Worked example with point defects in crystals that contain indium: distance to the site's neighbours and change in volume per atom

Here we look at 9 point defects in crystals that contain indium. For each one, the table gives the distance to the site's neighbours and change in volume per atom as calculated with r2SCAN+D3(BJ) using VASP.

```
crystal     crystal structure                      defect  mean distance to neighbours (Å)  change in volume (%)
Al5InAs6                P-3m1   P-doped, cell of 36 atoms                             2.56                 −0.72
GaIn3Te4                 P3m1                    8.33% Cd                             2.80                 −1.60
Ga3InSe4                 P3m1   P-doped, cell of 32 atoms                             2.33                 −2.12
Ga2In2Te3S               P3m1                      25% Mg                             2.55                 −1.63
GaIn3TeSe3               P3m1  Sb-doped, cell of 32 atoms                             2.63                  0.89
In2TeSe                   R3m  As-doped, cell of 28 atoms                             2.63                 −1.38
In4Se3S                  P3m1                    16.7% Br                             2.92                 −0.07
GaInSe2                 P-6m2                    12.5% Pb                             2.83                  1.21
InSe                      R3m  Br-doped, cell of 28 atoms                             2.84                  1.13
```

One trend stands out: when the distance to the site's neighbours is larger, the change in volume per atom is in most cases larger too. Exceptions do occur, such as GaIn3Te4 with 8.33% Cd compared with P-doped Al5InAs6. With 2.80 Å against 2.56 Å, GaIn3Te4 with 8.33% Cd has the larger distance to the site's neighbours, but its change in volume per atom (−1.60 %) is smaller than that of P-doped Al5InAs6 (−0.72 %). Another counterexample comes from In4Se3S with 16.7% Br and GaInSe2 with 12.5% Pb. If you look at the distance to the site's neighbours, In4Se3S with 16.7% Br has the larger value (2.92 Å against 2.83 Å). Now look at the change in volume per atom. Here In4Se3S with 16.7% Br has −0.07 % and GaInSe2 with 12.5% Pb has 1.21 %, so the change in volume per atom of In4Se3S with 16.7% Br is smaller than that of GaInSe2 with 12.5% Pb. Looking down the column, In4Se3S with 16.7% Br has the largest distance to the site's neighbours in the table (2.92 Å), while P-doped Ga3InSe4 has the smallest (2.33 Å).